# Results for crystals that contain rubidium: bulk modulus and transverse speed of sound

For 7 crystals that contain rubidium, the bulk modulus and transverse speed of sound were calculated with PET-MAD-S 1.6+D3(BJ) using UPET, and the results are collected in the table below.

```
crystal      structure  bulk modulus (GPa)  transverse speed of sound (km/s)
Rb2KF3            C2/c                  34                             2.135
Rb4B4Se5S7          P1                  22                             1.710
CsRbSnCl6        F-43m                  15                             1.583
CsRbTiF6          P3m1                  32                             2.047
Rb8SeS3          Pm-3m                  18                             1.561
CsRb4Ca2As3     I4/mmm                  23                             1.996
Rb2B2SeS5         P2_1                  22                             1.862
```

- In terms of bulk modulus, the extremes are Rb2KF3 (34 GPa) and CsRbSnCl6 (15 GPa).
- The bulk modulus and the transverse speed of sound broadly move together: crystals with a higher bulk modulus mostly show a higher transverse speed of sound.
- For Rb8SeS3 and CsRbSnCl6 the pattern is reversed: Rb8SeS3 has the higher bulk modulus (18 GPa vs 15 GPa) but the lower transverse speed of sound (1.561 km/s vs 1.583 km/s).